The table lists defect formation energy and outward shift of the neighbours for 10 point defects in crystals that contain tungsten, calculated with PBEsol in the unnamed plane-wave code.

| crystal | crystal structure | defect | defect formation energy (eV) | mean outward shift of neighbours (Å) |
|---|---|---|---|---|
| PdPtW | Imm2 | W-on-Pd antisite, −1.2% biaxial strain in the (001) plane, cell of 27 atoms | 1.129 | -0.01 |
| K2WO4 | C2/m | W vacancy, cell of 27 atoms | 16.309 | -0.62 |
| TiWO4 | Pnc2 | W vacancy, cell of 23 atoms | 0.075 | 0.18 |
| TiW2CN2 | P-6m2 | W-on-Ti antisite, cell of 24 atoms | 2.220 | -0.01 |
| TiTaW | Imma | Ti vacancy, cell of 35 atoms | 2.702 | -0.20 |
| RuWSi | P-62m | W vacancy, cell of 26 atoms | 1.646 | -0.01 |
| Ti4Al2WC3 | R3m | Al-on-W antisite, cell of 40 atoms | 1.222 | -0.01 |
| Nb4WMo5 | P4/mmm | Nb-on-W antisite, cell of 40 atoms | -0.209 | 0.01 |
| W2Mo | CdI2 type | W-on-Mo antisite, cell of 27 atoms | 0.007 | 0.00 |
| W3MoSi8 | P2/m | W vacancy (site 2 of 2), cell of 23 atoms | 3.260 | -0.06 |

Crystals with a higher defect formation energy mostly have a smaller outward shift of the neighbours. Compared with the Nb-on-W antisite in Nb4WMo5, the W vacancy in TiWO4 has the higher defect formation energy (0.075 eV against -0.209 eV), yet its outward shift of the neighbours of 0.18 Å is larger than the 0.01 Å of the Nb-on-W antisite in Nb4WMo5. Defect energies are for neutral defects, with atoms exchanged with the pure elements.